For 7 crystals of space group P4/mmm the elastic constant C12 and Poisson's ratio were computed with PBEsol, using VASP, and the results are listed below. The mean atomic mass is listed for reference. It is fixed by the formula rather than computed.

| crystal | C12 (GPa) | mean atomic mass (u) | Poisson's ratio |
|---|---|---|---|
| Cs2CuBiF6 | 31 | 65.2 | 0.29 |
| LiAgCl2 | 41 | 46.4 | 0.37 |
| HgPbTe2 | 47 | 165.7 | 0.33 |
| Cd4Te3Se | 53 | 113.9 | 0.32 |
| HgPbS2 | 61 | 118.0 | 0.33 |
| NiAuSn4 | 78 | 121.8 | 0.43 |
| PdRuSi2 | 159 | 65.9 | 0.38 |

On the whole, the elastic constant C12 rises along with the Poisson's ratio: where the Poisson's ratio is higher, the elastic constant C12 is usually higher too. LiAgCl2 and Cd4Te3Se are a case where the trend breaks. Although LiAgCl2 has the higher Poisson's ratio, at 0.37 versus 0.32, its elastic constant C12 is lower, at 41 GPa versus 53 GPa. The elastic constant C12 is highest for PdRuSi2, with 159 GPa, and lowest for Cs2CuBiF6, with 31 GPa.